### Calculated mean nearest-neighbour distance, ionisation energy and minimum direct gap of films that contain phosphorus

For each of 14 films that contain phosphorus, mean nearest-neighbour distance, ionisation energy and minimum direct gap are given. These were obtained with HSE06, run in the unnamed code.

| crystal | crystal structure | film | mean nearest-neighbour distance (Å) | ionisation energy (eV) | minimum direct gap (eV) |
|---|---|---|---|---|---|
| Ag3PSe4(100) | Pmn2_1 | 7.8 Å | 2.357 | 6.033 | 2.5 |
| CdSiP2(110) | I-42d | 18.0 Å | 2.312 | 5.939 | 1.9 |
| InHgPSe(11-20) | R3m | 6.3 Å | 2.520 | 5.802 | 1.7 |
| Ca2PN3(001) | Cmce | 11.2 Å | 1.876 | 4.701 | 3.5 |
| In4AsP3(11-20) | P3m1 | 4.2 Å | 2.498 | 5.956 | 2.7 |
| Sr2ZnBiP(010) | P2_1/m | 6.7 Å | 2.672 | 4.058 | 1.2 |
| Sr2ZnAsP(110) | Cmc2_1 | 16.3 Å | 2.660 | 3.002 | 1.3 |
| Cd2SiSnP4(100) | I-4 | 14.4 Å | 2.361 | 5.317 | 1.6 |
| ZnAlPS(11-20) | R3m | 9.6 Å | 2.300 | 6.337 | 2.8 |
| BaAgP(11-20) | P6_3/mmc | 4.4 Å | 2.710 | 3.283 | 1.2 |
| ZnP2(100) | Pna2_1 | 4.6 Å | 2.224 | 5.391 | 2.6 |
| Ba4P2O(110) | Cmce | 13.0 Å | 2.810 | 2.640 | 1.4 |
| AlSiP3(001) | Pnma | 6.1 Å | 2.263 | 5.607 | 2.1 |
| MgZn2P2(11-20) | P-3m1 | 3.9 Å | 2.401 | 5.445 | 2.2 |

A tendency is seen: as the mean nearest-neighbour distance rises, the minimum direct gap mostly falls. Against this trend, the minimum direct gap of In4AsP3(11-20) (2.7 eV) is larger than that of CdSiP2(110) (1.9 eV), even though the mean nearest-neighbour distance of In4AsP3(11-20) (2.498 Å) is larger than that of CdSiP2(110) (2.312 Å). The tendency is also broken by Ag3PSe4(100) and AlSiP3(001). The mean nearest-neighbour distance of Ag3PSe4(100) is larger than that of AlSiP3(001) (2.357 Å compared with 2.263 Å), yet Ag3PSe4(100) shows a larger minimum direct gap (2.5 eV compared with 2.1 eV). Similar mean nearest-neighbour distance does not imply similar minimum direct gap, as shown by InHgPSe(11-20) (2.520 Å, 1.7 eV) and In4AsP3(11-20) (2.498 Å, 2.7 eV).